## Calculated work function and density of states near the Fermi level of films that contain tantalum

The table below lists the work function and density of states near the Fermi level of 16 films that contain tantalum, calculated with r2SCAN in the unnamed code. Before these calculations, the structures had been relaxed with a different method, PBEsol.

\begin{tabular}{lrrrr}
\hline
crystal & crystal structure & film & work function (eV) & DOS within 0.2 eV of the Fermi level (states/eV per atom) \\
\hline
TaNb2WO8(010) & Cmm2 & 10.5 Å & 4.11 & 0.370 \\
TaWMo3(010) & Cm & 8.9 Å & 4.64 & 0.724 \\
TiTaAl2Ru4(11-20) & R-3m & 10.7 Å & 4.58 & 0.352 \\
HfTa4C5(100) & C2/m & 13.7 Å & 4.48 & 0.292 \\
Ta2Nb2C3(11-20) & R3m & 6.2 Å & 3.83 & 0.624 \\
TaNb3C4(11-20) & R-3m & 7.9 Å & 3.79 & 0.475 \\
HfTaC2(11-20) & R-3m & 8.0 Å & 3.62 & 0.248 \\
TaNbC2(10-10) & R-3m & 4.5 Å & 4.44 & 0.414 \\
TaSiC2(11-20) & R3m & 9.6 Å & 4.00 & 0.202 \\
Ta5As4(110) & I4/m & 20.8 Å & 4.02 & 0.384 \\
TaWMo(100) & – & 8 Å, Mo at the surface & 4.05 & 0.911 \\
HfTaNbC3(11-20) & P3m1 & 4.8 Å & 3.80 & 0.507 \\
ZrTa4C5(100) & C2/m & 18.3 Å & 4.47 & 0.302 \\
Ta4Nb2C3(10-10) & – & 8 Å, Nb at the surface & 3.28 & 0.649 \\
Ta2C(11-20) & – & 8 Å, Ta at the surface & 3.82 & 0.764 \\
Ta2CoRu(110) & P4/mmm & 4.3 Å & 4.36 & 0.741 \\
\hline
\end{tabular}

Start with the extremes: the work function is largest for TaWMo3(010), at 4.64 eV, and smallest for Ta4Nb2C3(10-10), at 3.28 eV. In this table, density of states near the Fermi level and work function show no clear relation. Take the 10 crystals that contain carbon. Their mean work function is 3.95 eV, against 4.29 eV for the others.